For this exercise we took 12 crystals that contain samarium and calculated their net spin moment per atom outside the frozen 4f shells and formation energy with PBE+U, using VASP 6.6.1. The results are in the table. The mean atomic mass depended only on the formula, so it was not part of the calculated results.

```
crystal	structure	net moment per atom, without frozen 4f (μB)	formation energy (eV/atom)	mean atomic mass (u)
SmEuPt2Ge2	Pmmn	1.164	-0.97	139.6
SmGd2Rh9	R-3m	1.143	-0.52	115.9
Sm2EuS4	I-42d	1.000	-2.37	83.0
SrSm3Mn4O12	Pm	0.750	-2.87	47.5
Sm3FeO6	Cmc2_1	0.500	-3.35	60.3
Ba2Sm4EuO9	R3	0.438	-3.49	73.3
Sm2VFeO6	P2_1/c	0.300	-3.05	50.4
CaSmCoO4	Cmc2_1	0.000	-2.78	44.8
Sm2CoO4	Cmce	0.000	-3.04	60.5
La3SmFe4O12	Pm	0.000	-2.86	49.1
SmCrO3	Pnma	0.000	-3.18	50.1
Sm2VSbO7	Imma	0.000	-3.05	53.2
```

Among the crystals, 9 contain oxygen. Their mean net spin moment per atom outside the frozen 4f shells was 0.221 μB, while the others had a mean net spin moment per atom outside the frozen 4f shells of 1.102 μB. Next we compared the net spin moment per atom outside the frozen 4f shells with the mean atomic mass. Crystals with a larger net spin moment per atom outside the frozen 4f shells mostly had a higher mean atomic mass as well, though not in every case. The trend did not hold for every pair. SrSm3Mn4O12 had the larger net spin moment per atom outside the frozen 4f shells (0.750 μB against 0.000 μB), yet its mean atomic mass (47.5 u) was lower than that of Sm2CoO4 (60.5 u).